Calculations with PBE in the unnamed plane-wave code provided the lattice parameter a and minimum optical phonon frequency of 11 crystals of space group Pmm2 that contain carbon, which are presented in the following table.

\begin{tabular}{lrr}
\hline
crystal & a (Å) & min. optical phonon at Γ (cm⁻¹) \\
\hline
Nb2CN & 2.8683 & 182 \\
Si2GeC & 3.4541 & 158 \\
Si2SnC & 3.2477 & 138 \\
SiGe2C & 3.2095 & 129 \\
Si7C & 3.6499 & 126 \\
GeSnPbC & 3.6376 & 56 \\
GeSn2C & 3.2456 & 55 \\
TaVSnC & 3.0043 & -29 \\
VSnPbC & 3.1846 & -32 \\
VGeSnC & 3.3232 & -40 \\
ZrVSnC & 3.0934 & -52 \\
\hline
\end{tabular}

For the crystals listed, minimum optical phonon frequency and lattice parameter a appear to be unrelated, at least in any clear way.

The phonon frequencies are tabulated with imaginary values given as negative numbers. Any such value means that the structure, in this form, is not stable.